Lanthanum vacancies and their calculated outward shift of the neighbours, maximum shift of a host atom and maximum gap near the Fermi level

The outward shift of the neighbours, maximum shift of a host atom and maximum gap near the Fermi level of 7 lanthanum vacancies were calculated with r2SCAN, using VASP, and are collected in the table.

| crystal | crystal structure | defect | mean outward shift of neighbours (Å) | max. shift of a host atom (Å) | max. gap near the Fermi level (eV) |
|---|---|---|---|---|---|
| La2O3 | Ia-3 | La vacancy (site 2 of 2), cell of 39 atoms | 0.48 | 0.5 | 4.034 |
| LaYO3 | P3m1 | La vacancy, cell of 29 atoms | 0.31 | 0.6 | 4.440 |
| LaTlSe2 | R-3m | La vacancy, cell of 27 atoms | 0.30 | 0.3 | 2.085 |
| LaCuSeO | P4/nmm | La vacancy, cell of 31 atoms | 0.24 | 0.2 | 2.298 |
| La2TaNbO8 | P2 | La vacancy (site 2 of 2), cell of 23 atoms | 0.14 | 0.3 | 2.328 |
| LaGaO3 | R-3c | La vacancy, cell of 29 atoms | 0.14 | 0.1 | 3.344 |
| LaCl3 | P6_3/m | La vacancy, cell of 23 atoms | 0.07 | 0.2 | 3.995 |

A larger maximum shift of a host atom generally goes with a larger outward shift of the neighbours in this set. The tendency does not hold for the La vacancy in La2TaNbO8 relative to the La vacancy in LaCuSeO: with 0.3 Å against 0.2 Å, the La vacancy in La2TaNbO8 has the larger maximum shift of a host atom, but its outward shift of the neighbours of 0.14 Å is smaller than that of the La vacancy in LaCuSeO, 0.24 Å.